The minimum optical phonon frequency, maximum zone-centre phonon frequency without LO shift and mean nearest-neighbour distance given below for 13 crystals that contain germanium come from calculations with r2SCAN in the unnamed code.

| crystal | structure | min. optical phonon at Γ (cm⁻¹) | max. phonon at Γ, no LO shift (cm⁻¹) | mean nearest-neighbour distance (Å) |
|---|---|---|---|---|
| Ge3TeS2 | P-3m1 | −151.8 | 243.15 | 2.7659 |
| ZnAg2GeTe2Se2 | P1 | 25.2 | 247.68 | 2.5253 |
| Ge4Sn | I-4m2 | 49.9 | 277.22 | 2.5256 |
| HfGeO4 | P2_1/c | 61.7 | 812.74 | 1.9164 |
| HfGeO4 | I4_1md | 69.0 | 846.42 | 1.9085 |
| PdGe | NiAs type | 85.0 | 186.76 | 2.5647 |
| K2GeF6 | P-3m1 | 86.1 | 611.49 | 2.0321 |
| Ir4SiGe3 | R3 | 88.5 | 289.27 | 2.5207 |
| Ta4GeC3 | P-43m | 97.7 | 670.55 | 2.1529 |
| Si7Ge | P-43m | 128.6 | 507.22 | 2.3642 |
| WMoSi2Ge2 | P4/mmm | 137.1 | 427.88 | 2.6230 |
| MgGeN2 | I-42d | 258.7 | 756.05 | 1.9222 |
| Be2Ge | antifluorite | 372.7 | 376.13 | 2.3197 |

The mean nearest-neighbour distance is largest for Ge3TeS2 (2.7659 Å) and smallest for HfGeO4 (I4_1md) (1.9085 Å). As a rule, though not in every case, the crystals with a larger mean nearest-neighbour distance are those with a lower maximum zone-centre phonon frequency without LO shift. WMoSi2Ge2 and ZnAg2GeTe2Se2 go against this tendency: with a mean nearest-neighbour distance of 2.6230 Å, WMoSi2Ge2 exceeds ZnAg2GeTe2Se2 (2.5253 Å) in this respect, yet its maximum zone-centre phonon frequency without LO shift, 427.88 cm⁻¹, is higher than that of ZnAg2GeTe2Se2, 247.68 cm⁻¹. Negative values among the phonon frequencies in the table represent imaginary frequencies. Their presence means that this form of the structure is not stable.